Listed below are the electron affinity, band gap and ionisation energy of 14 films with (100) faces. The numbers come from calculations with WC as the method and SIESTA as the code. Structural relaxation was not part of these runs. It had been done before, with PBE.

```
crystal,crystal structure,film,electron affinity (eV),band gap (eV),ionisation energy (eV)
Ga5Sb4As(100),Imm2,6.5 Å,4.439,0.20,4.636
AlCuH4(100),Cmmm,5.9 Å,4.130,0.64,4.773
Pb3SeS2(100),Imm2,4.3 Å,3.163,1.72,4.881
GaIn2As2N(100),Imm2,7.8 Å,4.136,0.76,4.900
Ga4InAs5(100),Imm2,6.2 Å,4.547,0.42,4.971
HfO2(100),P4_2/nmc,9.0 Å,1.799,3.19,4.986
ZrO2(100),P4_2/nmc,9.1 Å,2.174,2.84,5.016
Cd3Hg2Te4Se(100),I-4m2,9.3 Å,4.105,1.06,5.170
PdSeS(100),Pca2_1,8.8 Å,4.582,0.63,5.214
Sr2TiSnO6(100),I4/m,8.5 Å,3.636,2.32,5.954
VPO4(100),I-4,7.9 Å,6.297,0.37,6.669
Al2O3(100),C2/m,17.4 Å,2.788,4.17,6.960
LaClO(100),P4/nmm,4.1 Å,2.310,4.69,7.000
ZrHfO4(100),P2_1,15.3 Å,3.702,3.39,7.095
```

In most pairs of crystals, the one with the larger electron affinity has the smaller band gap. Compare PdSeS(100) with Ga5Sb4As(100): although PdSeS(100) has the larger electron affinity, 4.582 eV as opposed to 4.439 eV, its band gap (0.63 eV) is larger than that of Ga5Sb4As(100) (0.20 eV). Of all crystals in the table, VPO4(100) has the largest electron affinity, at 6.297 eV, and HfO2(100) the smallest, at 1.799 eV.